# Crystals of space group P3m1, calculated lattice parameter a, elastic constant C12 and shear modulus

Below are the lattice parameter a, elastic constant C12 and shear modulus of 12 crystals of space group P3m1, as calculated using PBEsol+D3(BJ) in SIESTA 5.4.2.

```
crystal	a (Å)	C12 (GPa)	shear modulus (GPa)
InAlN2	3.30	109.9	74
MgGeN2	3.21	98.8	68
Al2PN	3.44	81.8	54
Al3P2N	3.59	65.3	49
Cd2HgSe3	4.27	57.1	12
AlInP2	3.98	57.0	37
AlIn5P6	4.08	53.7	33
Ga2AsP	3.90	51.7	46
AlInAs2	4.13	49.8	31
AlGa2As3	3.99	46.6	42
Ga3As2P	3.94	46.4	46
Cd2HgTe3	4.52	41.3	13
```

At the top of the range for lattice parameter a is Cd2HgTe3, with 4.52 Å. At the bottom is MgGeN2, with 3.21 Å. On the whole, crystals with a higher shear modulus have a smaller lattice parameter a. Compare InAlN2 with MgGeN2: shear modulus 74 GPa against 68 GPa, lattice parameter a 3.30 Å against 3.21 Å. Here the higher shear modulus comes with a larger lattice parameter a, contrary to the tendency. Splitting the table, the 4 crystals that contain nitrogen give a mean lattice parameter a of 3.38 Å and the others 4.10 Å.